Electron affinity and minimum direct gap of films that contain niobium

Here are calculated electron affinity and minimum direct gap for 9 films that contain niobium. The calculations were done with PBEsol in CP2K. All structures come from an earlier relaxation with r2SCAN.

\begin{tabular}{lrrrr}
\hline
crystal & crystal structure & film & electron affinity (eV) & minimum direct gap (eV) \\
\hline
MgTaNbO6(100) & P-42\_1m & 9.5 Å & 5.200 & 2.825 \\
LiNbO3(11-20) & R3c & 5.1 Å & 2.799 & 3.596 \\
NbAlO4(001) & C2/m & 12.3 Å & 3.693 & 3.303 \\
Nb2O5(010) & Pmmn & 6.4 Å & 4.085 & 2.760 \\
NbSi3C4(11-20) & R3m & 6.3 Å & 4.307 & 0.272 \\
YNbO4(001) & P2/c & 7.9 Å & 3.767 & 3.654 \\
ScNbO4(001) & P2/c & 10.1 Å & 3.825 & 3.028 \\
NbVO5(010) & Cm & 9.3 Å & 5.264 & 1.684 \\
TaNbO5(010) & P2\_1/m & 9.6 Å & 4.252 & 1.958 \\
\hline
\end{tabular}

The largest minimum direct gap in the table belongs to YNbO4(001) (3.654 eV), the smallest to NbSi3C4(11-20) (0.272 eV). Sorting by minimum direct gap puts the crystals roughly, but not exactly, in order of falling electron affinity. One exception is MgTaNbO6(100): its minimum direct gap is larger than that of TaNbO5(010) (2.825 eV against 1.958 eV), yet its electron affinity is larger (5.200 eV against 4.252 eV).